All values in the table were calculated with PBE using VASP 6.6.1. They cover the minimum direct gap and mean nearest-neighbour distance of 7 crystals of space group F222.

| crystal | minimum direct gap (eV) | mean nearest-neighbour distance (Å) |
|---|---|---|
| SiCO4 | 6.28 | 1.46 |
| ZrSiO4 | 4.84 | 1.74 |
| HfSiO4 | 4.81 | 1.73 |
| TiSiO4 | 3.66 | 1.69 |
| SnSiO4 | 2.51 | 1.74 |
| Na4VAlO6 | 1.59 | 2.02 |
| VAlAg4O6 | 0.21 | 1.99 |

Across the table, the minimum direct gap largely falls as the mean nearest-neighbour distance rises. ZrSiO4 and TiSiO4 do not follow this: ZrSiO4 has the larger mean nearest-neighbour distance (1.74 Å against 1.69 Å), but its minimum direct gap is larger (4.84 eV against 3.66 eV).